### Aluminium-doped crystals: distance to the site's neighbours, change in volume per atom, maximum gap near the Fermi level and maximum atomic spin moment

Calculations with PBEsol in the unnamed code gave the distance to the site's neighbours, change in volume per atom, maximum gap near the Fermi level and maximum atomic spin moment of the 9 aluminium-doped crystals listed here.

```json
[
  {"crystal": "Si3CO8", "crystal structure": "C2", "defect": "Al-doped, cell of 48 atoms", "mean distance to neighbours (Å)": 1.75, "change in volume (%)": 1.6, "max. gap near the Fermi level (eV)": 5.67, "max. spin moment of an atom (μB)": 0.1},
  {"crystal": "Si3GeO8", "crystal structure": "C2", "defect": "Al-doped, cell of 48 atoms", "mean distance to neighbours (Å)": 1.74, "change in volume (%)": 2.1, "max. gap near the Fermi level (eV)": 4.58, "max. spin moment of an atom (μB)": 0.1},
  {"crystal": "SiO2", "crystal structure": "P6_322", "defect": "Al-doped, cell of 36 atoms", "mean distance to neighbours (Å)": 1.74, "change in volume (%)": 2.5, "max. gap near the Fermi level (eV)": 5.38, "max. spin moment of an atom (μB)": 0.1},
  {"crystal": "CdSiSnO5", "crystal structure": "C2/c", "defect": "Al-doped, cell of 32 atoms", "mean distance to neighbours (Å)": 1.76, "change in volume (%)": 0.9, "max. gap near the Fermi level (eV)": 2.26, "max. spin moment of an atom (μB)": 0.1},
  {"crystal": "Mg2HfGeO6", "crystal structure": "R3", "defect": "Al-doped, cell of 40 atoms", "mean distance to neighbours (Å)": 1.94, "change in volume (%)": -1.8, "max. gap near the Fermi level (eV)": 3.96, "max. spin moment of an atom (μB)": 0.1},
  {"crystal": "CuBC4N4", "crystal structure": "P-43m", "defect": "Al-doped, cell of 40 atoms", "mean distance to neighbours (Å)": 1.83, "change in volume (%)": -1.0, "max. gap near the Fermi level (eV)": 2.34, "max. spin moment of an atom (μB)": 0.1},
  {"crystal": "La2MgGeO6", "crystal structure": "R-3", "defect": "Al-doped, cell of 40 atoms", "mean distance to neighbours (Å)": 1.90, "change in volume (%)": -0.3, "max. gap near the Fermi level (eV)": 4.35, "max. spin moment of an atom (μB)": 0.1},
  {"crystal": "Si3N4", "crystal structure": "I-43d", "defect": "Al-doped, cell of 56 atoms", "mean distance to neighbours (Å)": 1.85, "change in volume (%)": 0.7, "max. gap near the Fermi level (eV)": 3.90, "max. spin moment of an atom (μB)": 0.1},
  {"crystal": "Si5GeN8", "crystal structure": "I-4", "defect": "Al-doped, cell of 56 atoms", "mean distance to neighbours (Å)": 1.88, "change in volume (%)": 0.7, "max. gap near the Fermi level (eV)": 3.41, "max. spin moment of an atom (μB)": 0.0}
]
```

The largest change in volume per atom was found for Al-doped SiO2, at 2.5 %. The smallest change in volume per atom belonged to Al-doped Mg2HfGeO6, at -1.8 %. A larger change in volume per atom generally went together with a smaller distance to the site's neighbours. Al-doped Si5GeN8 and Al-doped CuBC4N4 did not follow this tendency. Al-doped Si5GeN8 had the larger change in volume per atom of the two (0.7 % against -1.0 %), but its distance to the site's neighbours of 1.88 Å was larger than the 1.83 Å of Al-doped CuBC4N4. Of the entries, 6 contain silicon. Their mean change in volume per atom was 1.4 %, compared with -1.0 % for the others.